Calculated density of states near the Fermi level and Fermi velocity of crystals of two elements

We begin with a table of 17 crystals of two elements and their density of states near the Fermi level and Fermi velocity. The values come from calculations with LAK, carried out in VASP 6.6.1. The crystal structures were relaxed beforehand with PBEsol, a different method from the one used for these values. The mean atomic mass follows from the formula alone, so it is not among the calculated results.

```
crystal            DOS within 0.2 eV of the Fermi level (states/eV per atom)  mean Fermi velocity (×10⁵ m/s)  mean atomic mass (u)
NaHg2 (P6/mmm)                                                          0.31                             9.9                 141.4
WN (C2/m)                                                               0.18                             6.2                  98.9
AlW (Cmmm)                                                              0.43                             7.3                 105.4
MoP (WC type)                                                           0.34                             6.8                  63.5
Ag3Sn (Fm-3m)                                                           0.21                            12.7                 110.6
NiW (R-3m)                                                              1.00                             4.5                 121.3
CuPt (R-3m)                                                             0.36                             8.5                 129.3
TaNi3 (I4/mmm)                                                          0.36                             4.6                  89.3
Mg3Au (P-6m2)                                                           0.33                             8.9                  67.5
HfV (WC type)                                                           0.79                             2.9                 114.7
CuW (P4/mmm)                                                            0.81                             4.7                 123.7
In2Au (CdI2 type)                                                       0.33                            11.7                 142.2
CdTe (rock salt)                                                        0.29                             5.2                 120.0
MgAg (CsCl type)                                                        0.27                            13.5                  66.1
CoPt (WC type)                                                          0.80                             4.4                 127.0
Zn2Au (I4/mmm)                                                          0.24                            12.5                 109.2
NiRu (R-3m)                                                             1.40                             3.3                  79.9
```

The density of states near the Fermi level ranges from 0.18 states/eV per atom for WN to 1.40 states/eV per atom for NiRu. There is a tendency in the table for the Fermi velocity to be lower where the density of states near the Fermi level is higher. We should not read too much into this tendency. For In2Au the density of states near the Fermi level is 0.33 states/eV per atom and for WN it is 0.18 states/eV per atom, so In2Au has the higher density of states near the Fermi level. Its Fermi velocity, however, is higher, at 11.7 ×10⁵ m/s against 6.2 ×10⁵ m/s.